The table below gives the mean nearest-neighbour distance and surface energy of 17 films with (101) faces, all calculated with PET-MAD-S 1.6 in UPET.

```
crystal        crystal structure    film  mean nearest-neighbour distance (Å)  surface energy (J/m²)
Th2Ag(101)                I4/mcm  11.3 Å                               3.0712                   1.29
Na2Au(101)                I4/mcm  11.2 Å                               2.9017                   0.42
Th2Cu(101)                I4/mcm  11.1 Å                               2.8901                   1.30
In2Ag(101)                I4/mcm  11.1 Å                               2.8751                   0.56
TiNb2Mo3(101)             P4/mmm  12.0 Å                               2.6827                   2.78
BaZn2As2(101)             I4/mmm   7.8 Å                               2.6338                   0.62
ZnPd(101)                 P4/mmm  13.3 Å                               2.5991                   1.25
AlPt3(101)                I4/mcm   4.5 Å                               2.5772                   1.73
WMoSi4(101)               P4/mmm   5.9 Å                               2.5379                   2.36
NaGaSe2(101)              I4/mcm   9.9 Å                               2.5141                   0.49
Al2Cu(101)                I4/mcm   7.5 Å                               2.4781                   1.25
NiCu(101)                 P4/mmm   6.0 Å                               2.4273                   1.97
V5S4(101)                   I4/m  11.8 Å                               2.3236                   1.59
CoNiSi4(101)              P4/mmm   6.2 Å                               2.2763                   1.50
SnF2(101)               P4_12_12   8.6 Å                               2.0908                   0.15
ZrO2(101)               P4_2/nmc   8.8 Å                               2.0605                   1.26
TiO2(101)                 rutile  12.5 Å                               1.8707                   1.28
```

I see no clear link between the surface energy and the mean nearest-neighbour distance here.